**Table of effective electron mass, effective hole mass and band gap for crystals of space group Cm that contain nitrogen**

We calculated the effective electron mass, effective hole mass and band gap of 9 crystals of space group Cm that contain nitrogen with PBEsol. The calculations were run in VASP. The results are in the table. Before these calculations, the structures had been relaxed with a different method, PBE. We did not calculate the mean atomic mass. It comes directly from the formula of each crystal. Measured band gaps are usually larger than those calculated with PBEsol.

```
crystal,electron mass (mₑ),hole mass (mₑ),mean atomic mass (u),band gap (eV)
ScAlIn4N6,0.1,0.392,51,0.7
AlGa4InN6,0.2,0.420,42,1.5
YAlGa4N6,0.2,1.487,40,1.9
Al2Ga3InN6,0.2,0.586,38,1.6
Sc3AlGa2N6,0.3,0.793,32,2.4
ZrTi5N4O6,1.2,0.854,30,1.6
GaAl3N4,0.3,0.644,26,3.3
ScAl2GaB2N6,0.9,1.298,23,2.6
Al3GaB2N6,0.4,0.760,21,3.9
```

- ZrTi5N4O6 has the largest effective electron mass in the table, at 1.2 mₑ. ScAlIn4N6 has the smallest effective electron mass, at 0.1 mₑ.
- Crystals with a higher mean atomic mass mostly have a smaller effective electron mass. This is a trend, not a strict rule.
- ZrTi5N4O6 and Al3GaB2N6 go against this trend. The mean atomic mass of ZrTi5N4O6 is higher (30 u against 21 u). But its effective electron mass is larger (1.2 mₑ against 0.4 mₑ).
- Of the crystals in the table, 3 contain indium. On average, their effective electron mass is 0.2 mₑ. For the remaining ones it is 0.6 mₑ.